Here we look at 13 sheets that contain zirconium. For each one, the table gives the energy above the bulk, ionisation energy, band gap and electron affinity as calculated with r2SCAN+D3(BJ) using GPAW.

\begin{tabular}{lrrrrr}
\hline
crystal & form & energy above the bulk (J/m²) & ionisation energy (eV) & band gap (eV) & electron affinity (eV) \\
\hline
ZrPbBr6 & 2 layers & 0.16 & 7.2 & 2.981 & 4.2 \\
ZrBrN & single layer & 0.24 & 6.7 & 2.272 & 4.4 \\
ZrIN & single layer & 0.25 & 6.2 & 1.788 & 4.4 \\
ZrSnS4 & 2 layers & 0.31 & 6.9 & 0.583 & 6.3 \\
ZrSn3S8 & 2 layers & 0.32 & 7.0 & 1.101 & 5.9 \\
Zr2PtSnS8 & 2 layers & 0.32 & 6.8 & 1.380 & 5.4 \\
ZrHf2Se2S4 & single layer & 0.33 & 6.3 & 1.239 & 5.1 \\
ZrSeS & single layer & 0.34 & 6.3 & 1.088 & 5.2 \\
ZrHfSe4 & 2 layers & 0.35 & 5.9 & 0.803 & 5.1 \\
Zr2HfTiSe8 & single layer & 0.36 & 5.8 & 0.432 & 5.4 \\
ZrSe3 & single layer & 0.36 & 5.6 & 0.865 & 4.8 \\
Zr2TiSe6 & single layer & 0.37 & 5.7 & 0.386 & 5.4 \\
ZrHf2TiSe8 & 2 layers & 0.37 & 5.8 & 0.461 & 5.3 \\
\hline
\end{tabular}

A quick scan shows that the band gap ranges from 0.386 eV for Zr2TiSe6 up to 2.981 eV for ZrPbBr6. One trend stands out: when the energy above the bulk is higher, the band gap is in most cases smaller. Not every pair follows it. Compare ZrHf2Se2S4 and ZrSnS4: the energy above the bulk of ZrHf2Se2S4 is 0.33 J/m², that of ZrSnS4 is 0.31 J/m², but for the band gap we find 1.239 eV for ZrHf2Se2S4 and 0.583 eV for ZrSnS4, so the band gap of ZrHf2Se2S4 is larger.